## Calculated density, elastic constant C13 and maximum zone-centre phonon frequency without LO shift of crystals of space group P3m1

Here we give the density, elastic constant C13 and maximum zone-centre phonon frequency without LO shift of 11 crystals of space group P3m1. The values come from PET-OMat-S calculations in UPET 0.3.1.

| crystal | density (g/cm³) | C13 (GPa) | max. phonon at Γ, no LO shift (cm⁻¹) |
|---|---|---|---|
| CoNiPt2 | 15.5 | 141.51 | 279.2 |
| ZrW3N4 | 11.4 | 220.18 | 672.7 |
| Nb2Fe8WMo | 10.1 | 96.93 | 353.1 |
| ZrNb2MoN4 | 8.0 | 205.85 | 523.4 |
| NiPtRuSi6 | 6.4 | 129.22 | 358.9 |
| Ga2InBiAs2 | 5.9 | 31.11 | 224.6 |
| Zn8Te3SeS4 | 4.8 | 28.80 | 290.2 |
| Zn3Cd5SeS7 | 4.5 | 37.44 | 310.1 |
| ScAlIn2As4 | 4.5 | 35.52 | 321.2 |
| GaAlP2 | 3.2 | 34.48 | 424.8 |
| YAlP2 | 2.9 | 48.90 | 393.6 |

The table shows a trend. When the elastic constant C13 is higher, the density is mostly higher too. Compare YAlP2 and Ga2InBiAs2: elastic constant C13 48.90 GPa and 31.11 GPa, density 2.9 g/cm³ and 5.9 g/cm³. Here the crystal with the higher elastic constant C13 has the lower density, against the trend. Compare GaAlP2 with Zn8Te3SeS4 as well. Their elastic constants C13 are 34.48 GPa and 28.80 GPa, so the elastic constant C13 of GaAlP2 is higher. Their densities are 3.2 g/cm³ and 4.8 g/cm³. The density of GaAlP2 is thus lower, which again goes against the trend. The density is highest for CoNiPt2 (15.5 g/cm³) and lowest for YAlP2 (2.9 g/cm³). Of the crystals here, 3 contain aluminium. For them the mean density is 3.5 g/cm³, against 8.3 g/cm³ for the others.